# Minimum direct gaps across crystals that contain titanium

For 16 crystals that contain titanium I calculated the minimum direct gaps with WC, using FLEUR. The results are in the table below. Structure relaxation was done earlier with PBEsol, and I kept those structures here. I took the mean atomic mass straight from the formula, not from the calculations.

```
crystal                    mean atomic mass (u)  minimum direct gap (eV)
SrTi2PbO6 (Imm2)                           48.7                      2.2
HfTiO4 (I-4m2)                             48.4                      2.5
TiCO4 (F-43m)                              20.6                      3.8
Ce2TiO6 (P-3m1)                            47.1                      1.1
HfTiSnPbO6 (F-43m)                         64.8                      2.0
HfTiPb2O6 (P4/mmm)                         73.7                      1.6
Sr2TiO4 (I4/mmm)                           41.0                      2.1
TiGeO3 (cubic perovskite)                  33.7                      2.1
NaHfTiBiO6 (F-43m)                         55.4                      1.3
TiO2 (Pbcn)                                26.6                      2.7
Hf2TiO6 (I4/mmm)                           55.6                      1.4
TiO2 (rutile)                              26.6                      1.8
TiPbSO2 (Pmm2)                             63.8                      0.9
BaSrTi2O6 (P4mm)                           41.7                      2.2
Hf3TiO8 (Cmmm)                             59.3                      1.7
TiRuBi2O6 (R-3)                            66.3                      0.6
```

I see a general tendency for a higher mean atomic mass to go with a smaller minimum direct gap. One exception is HfTiSnPbO6: its mean atomic mass is higher than that of Ce2TiO6 (64.8 u against 47.1 u), yet its minimum direct gap is larger (2.0 eV against 1.1 eV).